This table lists the density, formation energy and mean nearest-neighbour distance of 7 crystals that contain selenium. The values were calculated with r2SCAN in VASP. The mean atomic mass follows from the formula alone. No calculation was needed for it.

```
crystal     structure  density (g/cm³)  formation energy (eV/atom)  mean atomic mass (u)  mean nearest-neighbour distance (Å)
Cs2CdSeSO6       R-3m             4.83                      −1.560                  53.2                                 1.97
Mg2Zn2SeS3         P1             3.37                      −1.258                  44.3                                 2.39
Pb5Te2Se3        R-3m             8.04                      −0.607                 152.8                                 3.15
Tl2SeS           Ima2             7.68                      −0.346                 129.9                                 2.82
Pd2Te2SeS          Pm             7.37                      −0.305                  96.5                                 2.56
Ge4SnSe3S2       R-3m             5.35                      −0.178                  71.0                                 2.78
Ag3PSe4        Pmn2_1             5.72                      −0.160                  83.8                                 2.37
```

Of all crystals in the table, Pb5Te2Se3 has the largest mean nearest-neighbour distance, at 3.15 Å. Cs2CdSeSO6 has the smallest mean nearest-neighbour distance, at 1.97 Å. The columns for mean atomic mass and mean nearest-neighbour distance show a trend. The mean nearest-neighbour distance mostly increases as the mean atomic mass increases. Comparing Cs2CdSeSO6 and Mg2Zn2SeS3 shows an exception. The mean atomic mass is higher for Cs2CdSeSO6 (53.2 u) than for Mg2Zn2SeS3 (44.3 u). The mean nearest-neighbour distance, however, is smaller for Cs2CdSeSO6 (1.97 Å) than for Mg2Zn2SeS3 (2.39 Å).